**Point defects in crystals that contain sulfur: gap between filled and empty levels and outward shift of the neighbours**

The following data cover 10 point defects in crystals that contain sulfur. Their gap between filled and empty levels and outward shift of the neighbours were calculated with PBEsol, using the unnamed plane-wave code.

```
crystal      crystal structure                                                                                      defect  gap between filled and empty levels (eV)  mean outward shift of neighbours (Å)
Ge2SeS                       –                                  Ge vacancy (next to 2 S and 1 Se), sheet, cell of 35 atoms                                     0.000                                 0.211
CaLa2S4                  I-42d                                                                Ca vacancy, cell of 27 atoms                                     1.316                                 0.187
ScInCS                    P3m1                                                                 C vacancy, cell of 35 atoms                                     0.000                                −0.051
HfWTe3S                      –                                                          S vacancy, sheet, cell of 35 atoms                                     0.000                                −0.083
Mg3Cd3Te2S4                 Pm                                           Cd-on-Mg antisite (site 1 of 3), cell of 48 atoms                                     0.912                                 0.061
CeSO                      P3m1                                                  Ce vacancy (4-fold site), cell of 35 atoms                                     0.353                                 0.246
Mg2TeS                    P3m1                                                                Te vacancy, cell of 35 atoms                                     1.352                                −0.171
WSeS                         –                                                         Se vacancy, sheet, cell of 35 atoms                                     1.284                                −0.041
Zn4TeSe2S                I-42m                                                          Se-on-S antisite, cell of 32 atoms                                     1.292                                 0.089
Zn3HgS4                  P-4m2  Hg-on-Zn antisite (site 1 of 2), +1.2% biaxial strain in the (001) plane, cell of 32 atoms                                     0.973                                 0.169
```

There is no evident connection here between gap between filled and empty levels and outward shift of the neighbours.